**Computed maximum atomic spin moment and gap between filled and empty levels for a set of point defects in crystals that contain tin**

This table reports calculated maximum atomic spin moment and gap between filled and empty levels for 6 point defects in crystals that contain tin. All values come from WC calculations performed in FLEUR MaX-R8.1. The geometries were taken from an earlier relaxation with r2SCAN.

| crystal | crystal structure | defect | max. spin moment of an atom (μB) | gap between filled and empty levels (eV) |
|---|---|---|---|---|
| ZrSiGeSnO8 | Pm | 12.5% N | 0.578 | 0.759 |
| Si2GeSnO8 | Pm | 12.5% N | 0.570 | 0.473 |
| HfSnO4 | Pmn2_1 | 12.5% N | 0.577 | 0.302 |
| ZnSnP2 | I-42d | Mo-doped, cell of 40 atoms | 1.091 | 0.243 |
| SnO2 | rutile | 25% Na | 0.624 | 0.000 |
| Ti2SnPbO6 | P4mm | 16.7% F | 0.550 | 0.000 |

No clear relation between gap between filled and empty levels and maximum atomic spin moment is apparent in this table.